### Effective hole mass, density and volume per atom of crystals that contain indium

The effective hole mass, density and volume per atom listed here for 7 crystals that contain indium are calculated values (optB86b-vdW, VASP). The mean atomic mass is not a calculated result but follows from the formula.

| crystal | structure | hole mass (mₑ) | density (g/cm³) | mean atomic mass (u) | volume per atom (Å³) |
|---|---|---|---|---|---|
| InAlN2 | P3m1 | 0.40 | 5.4 | 42.5 | 13.073 |
| AlIn2N3 | I-4m2 | 0.18 | 6.0 | 49.8 | 13.841 |
| ScInN2 | R-3m | 0.42 | 6.5 | 46.9 | 12.061 |
| Y2Sc5InN8 | C222 | 0.38 | 5.3 | 39.3 | 12.362 |
| InP | zinc blende | 0.10 | 4.7 | 72.9 | 25.944 |
| Ga3In3WO12 | R3 | 4.49 | 7.1 | 48.9 | 11.506 |
| GaInS2 | P-6m2 | 0.36 | 4.3 | 62.2 | 24.101 |

Sorting by volume per atom roughly reverses the order by effective hole mass, with smaller effective hole masses mostly among crystals of larger volume per atom. The tendency fails for InAlN2 compared with Y2Sc5InN8. Its volume per atom is larger (13.073 Å³ against 12.362 Å³), but its effective hole mass is larger (0.40 mₑ against 0.38 mₑ). No crystal in the table exceeds Ga3In3WO12 in effective hole mass (4.49 mₑ), and none falls below InP (0.10 mₑ).